Here we compare 11 point defects in crystals that contain nitrogen by their maximum gap near the Fermi level and maximum atomic spin moment. The values are not measured but calculated, with PBEsol+D3(BJ) in SIESTA. Before these calculations, the structures were relaxed with PBE.

<table>
<tr><th>crystal</th><th>crystal structure</th><th>defect</th><th>max. gap near the Fermi level (eV)</th><th>max. spin moment of an atom (μB)</th></tr>
<tr><td>NaCNO</td><td>R3m</td><td>Na vacancy, cell of 31 atoms</td><td>4.60</td><td>0.121</td></tr>
<tr><td>Si3N4</td><td>I-43d</td><td>Si vacancy, cell of 27 atoms</td><td>3.14</td><td>0.542</td></tr>
<tr><td>SiGeN2O</td><td>Cm</td><td>Ge vacancy, −1.5% biaxial strain in the (001) plane, cell of 34 atoms</td><td>2.62</td><td>0.760</td></tr>
<tr><td>Mg4Si3SnN8</td><td>C2</td><td>Ga-doped, cell of 32 atoms</td><td>2.59</td><td>0.124</td></tr>
<tr><td>GaAl3N4</td><td>Pm</td><td>O-doped, cell of 32 atoms</td><td>2.40</td><td>0.311</td></tr>
<tr><td>Si5GeN8</td><td>Pm</td><td>O-doped, cell of 28 atoms</td><td>1.99</td><td>0.401</td></tr>
<tr><td>Ge2SiN4</td><td>P2_1/m</td><td>C-doped, cell of 28 atoms</td><td>1.70</td><td>0.713</td></tr>
<tr><td>Mg2SiGeN4</td><td>Pc</td><td>Bi-doped, cell of 32 atoms</td><td>1.36</td><td>0.281</td></tr>
<tr><td>Mg2SiSnN4</td><td>C2</td><td>Bi-doped, cell of 32 atoms</td><td>1.18</td><td>0.254</td></tr>
<tr><td>Al2PN</td><td>R3m</td><td>P vacancy, +0.75% biaxial strain in the (0001) plane, cell of 27 atoms</td><td>0.40</td><td>0.333</td></tr>
<tr><td>Sn3N4</td><td>Fd-3m</td><td>Al-doped, cell of 28 atoms</td><td>0.33</td><td>0.119</td></tr>
</table>

No crystal in the table exceeds the Ge vacancy in SiGeN2O in maximum atomic spin moment, which reaches 0.760 μB there, and none falls below Al-doped Sn3N4, at 0.119 μB. Ordering the crystals by maximum atomic spin moment does not bring any evident order to their maximum gap near the Fermi level.

Dividing the table into the 4 crystals that contain germanium and those that do not gives mean maximum atomic spin moment values of 0.539 μB and 0.258 μB respectively. Compare the Na vacancy in NaCNO and Al-doped Sn3N4. Their maximum atomic spin moment is almost equal, at 0.121 μB and 0.119 μB, whereas the maximum gap near the Fermi level is 4.60 eV for the one and 0.33 eV for the other.